# Computed outward shift of the neighbours and maximum shift of a host atom of silicon vacancies

The table lists 12 silicon vacancies. For each one it gives the outward shift of the neighbours and maximum shift of a host atom. All values were calculated with Tersoff in LAMMPS 22 Jul 2025.

| crystal | crystal structure | defect | mean outward shift of neighbours (Å) | max. shift of a host atom (Å) |
|---|---|---|---|---|
| SiGe7 | P3m1 | Si vacancy, cell of 31 atoms | 0.13 | 0.142 |
| Si3Ge2 | R3m | Si vacancy (site 6 of 6), cell of 39 atoms | 0.12 | 0.151 |
| Si5Ge3 | Cm | Si vacancy (site 4 of 5), cell of 31 atoms | 0.15 | 0.208 |
| Si4Ge | Imm2 | Si vacancy (site 2 of 5), cell of 29 atoms | 0.21 | 0.215 |
| Si7Ge | R3m | Si vacancy (site 1 of 7), cell of 31 atoms | 0.12 | 0.230 |
| Si3C | R-3m | Si vacancy (next to 4 Si), cell of 31 atoms | −0.25 | 0.409 |
| Si5C | P-6m2 | Si vacancy (site 4 of 5), cell of 35 atoms | −0.30 | 0.492 |
| Si5Ge | Imm2 | Si vacancy (next to 2 Ge and 2 Si), cell of 29 atoms | −0.10 | 0.530 |
| SiGe2 | Pm | Si vacancy (site 4 of 4), cell of 23 atoms | −0.19 | 0.540 |
| Si3Ge7 | Imm2 | Si vacancy (site 1 of 2), cell of 29 atoms | −0.43 | 1.141 |
| Si7Ge3 | R3m | Si vacancy (site 4 of 7), cell of 39 atoms | −0.45 | 1.158 |
| Si11Ge3 | R3m | Si vacancy (site 5 of 11), cell of 41 atoms | −0.59 | 2.472 |

At the top for outward shift of the neighbours stands the Si vacancy in Si4Ge, with 0.21 Å. At the bottom stands the Si vacancy in Si11Ge3, with −0.59 Å. There is a clear trend. A larger outward shift of the neighbours tends to come with a smaller maximum shift of a host atom. A few crystals may break it. The Si vacancy in Si4Ge and the Si vacancy in SiGe7 go against the trend. The outward shift of the neighbours is 0.21 Å for the Si vacancy in Si4Ge and 0.13 Å for the Si vacancy in SiGe7. But the maximum shift of a host atom is 0.215 Å for the Si vacancy in Si4Ge and 0.142 Å for the Si vacancy in SiGe7, so it is larger for the Si vacancy in Si4Ge.